Listed below are 12 crystals that contain carbon together with their volume per atom and density. These quantities were computed with PBEsol, and the calculations were run in GPAW. The mean atomic mass follows from the formula of each compound and is included for reference, not as a calculated result.

```
crystal            volume per atom (Å³)  mean atomic mass (u)  density (g/cm³)
GePb4C3 (P-4m2)                  21.302                   117            9.134
Hf5NbC4 (P-3m1)                  14.603                   103           11.751
NbSi2Sn2PbC2 (Pm)                17.525                    77            7.316
HfMoC2 (P4/mmm)                  11.126                    75           11.136
ZrTiW2C4 (C2/m)                  10.681                    69           10.782
Ge13C3 (Cm)                      18.338                    61            5.548
Zr5HfC6 (C2/m)                   12.615                    59            7.752
Ge6C5 (C2/m)                     11.561                    45            6.474
Sc3FeC4 (Immm)                   10.821                    30            4.580
Si7C (Amm2)                      17.348                    26            2.496
Si5C3 (P3m1)                     12.353                    22            2.965
SiC3 (Imm2)                       8.069                    16            3.299
```

- The values of the density span the interval between 2.496 g/cm³, found for Si7C, and 11.751 g/cm³, found for Hf5NbC4.
- Crystals with a higher mean atomic mass generally have a higher density as well, although the relation is not strict.
- GePb4C3 and HfMoC2 do not follow the tendency. The mean atomic mass is 117 u for GePb4C3 and 75 u for HfMoC2, so higher for GePb4C3, while the density of GePb4C3 (9.134 g/cm³) is lower than that of HfMoC2 (11.136 g/cm³).
- The lower density of GePb4C3 compared with HfMoC2, despite its heavier atoms, follows from its greater volume per atom, 21.302 Å³ as opposed to 11.126 Å³. Density being mean atomic mass over volume per atom, the additional space more than compensates for the greater mass.
- Taken as a group, the 4 crystals that contain silicon reach a mean density of 4.019 g/cm³. The mean for the rest of the table is 8.395 g/cm³.